These are calculated values, not measured ones: formation energy and maximum atomic spin moment for 14 crystals that contain cobalt, computed with PBEsol using VASP.

```
crystal,structure,formation energy (eV/atom),max. spin moment of an atom (μB)
Fe2CoNi2Pt3,Fmm2,-0.08,2.851
AlIn2Fe3Co6,Immm,-0.07,2.788
RbCoF3,cubic perovskite,-2.14,2.542
Li2CoGeO4,P2/m,-1.68,2.523
Cd3CoO4,Pm,-0.90,2.480
Co2Ni5,Immm,0.00,1.648
CoCu,C2,0.15,1.621
Al2Co5Cu,P3m1,-0.06,1.618
Co5Ru2Si2Ge2,P3m1,-0.23,1.233
Co3Pd3PtW,P-4m2,0.00,1.132
NbCo3Cu3Os,P-4m2,0.23,0.917
CoPd4PtSi2Ge,Pm,-0.55,0.851
TiTa2Co8Mo,P3m1,-0.22,0.620
TaCo4Ir2W,Amm2,-0.30,0.206
```

The formation energy ranges from −2.14 eV/atom for RbCoF3 up to 0.23 eV/atom for NbCo3Cu3Os. The maximum atomic spin moment does not follow the formation energy in any clear way across these crystals. Split the table into the 3 crystals that contain copper and the others: the mean formation energy is 0.11 eV/atom for the first group and −0.56 eV/atom for the second.

The calculations do not settle whether each of these crystals can be made. Some are paper structures only.